Table of sheets that contain platinum with their mean nearest-neighbour distance and band gap

I calculated the mean nearest-neighbour distance and band gap for 13 sheets that contain platinum with r2SCAN, using the unnamed plane-wave code, and put the results in the table below.

| crystal | mean nearest-neighbour distance (Å) | band gap (eV) |
|---|---|---|
| HfPtTe2SeS | 2.59 | 0.000 |
| ZrPtSn2Te2Se4S2 | 2.57 | 0.488 |
| Zr2PtSe3S3 | 2.53 | 1.076 |
| PtSnTeSe2S | 2.53 | 1.163 |
| PtSn2Se3S3 | 2.52 | 1.280 |
| PtSe2 | 2.51 | 1.595 |
| PtSnSe2S2 | 2.48 | 0.979 |
| PtSeS | 2.47 | 0.000 |
| PtGe2Se3S3 | 2.43 | 0.845 |
| TaPtS4 | 2.43 | 0.000 |
| Ti2PtSe3S3 | 2.41 | 0.401 |
| PtMoS4 | 2.40 | 0.000 |
| PtS2 | 2.39 | 2.058 |

I don't see any clear relation between the mean nearest-neighbour distance and the band gap in this table.